# Electron affinity and minimum direct gap calculated for films with (010) faces

The following table gathers 13 films with (010) faces. For each of them, the electron affinity and minimum direct gap were obtained by calculation with r2SCAN+D3(BJ) in VASP 6.6.1. The geometry of each crystal comes from an earlier relaxation with r2SCAN, which is a different method from the one used here.

```
crystal             crystal structure             film  electron affinity (eV)  minimum direct gap (eV)
KClO3(010)                     P2_1/m           16.8 Å                     1.3                    5.744
Al3GaIn2As3P3(010)                 Cm           18.2 Å                     4.0                    1.716
Ga3AlN4(010)                       Cm            7.9 Å                     3.6                    2.326
GaIn2SbAs2(010)                  Imm2            6.4 Å                     4.2                    0.955
CaCl2(010)                       Pnnm            6.5 Å                     2.1                    6.085
BiSeI(010)                       Pnma            4.2 Å                     4.0                    2.409
NaHO(010)                      P2_1/m           15.2 Å                     1.1                    3.182
AlIn2P3(010)                       Cc            7.0 Å                     3.7                    1.882
Al3SbPN(010)                       Cm            5.4 Å                     4.5                    0.787
AlIn2Sb2As(010)                  Imm2           19.8 Å                     4.1                    0.679
Al5SbAs3P(010)                     Cm            6.1 Å                     5.0                    0.637
Na3BiO4(010)                     P2/c           13.4 Å                     3.5                    1.455
SiGe3(010)                       Imm2  6.5 Å, H-capped                     3.5                    1.190
```

- On the whole, the minimum direct gap is smaller where the electron affinity is larger. This is a tendency, not a strict law.
- The tendency does not hold for BiSeI(010) and Na3BiO4(010). Here the crystal with the larger electron affinity, BiSeI(010) (4.0 eV against 3.5 eV), has the larger minimum direct gap: 2.409 eV against 1.455 eV.
- The same kind of exception appears when AlIn2P3(010) is set beside SiGe3(010). Here AlIn2P3(010) has the larger electron affinity (3.7 eV, compared with 3.5 eV), and yet its minimum direct gap is larger (1.882 eV, compared with 1.190 eV).
- Of all the crystals in the table, CaCl2(010) has the largest minimum direct gap, 6.085 eV, and Al5SbAs3P(010) the smallest, 0.637 eV.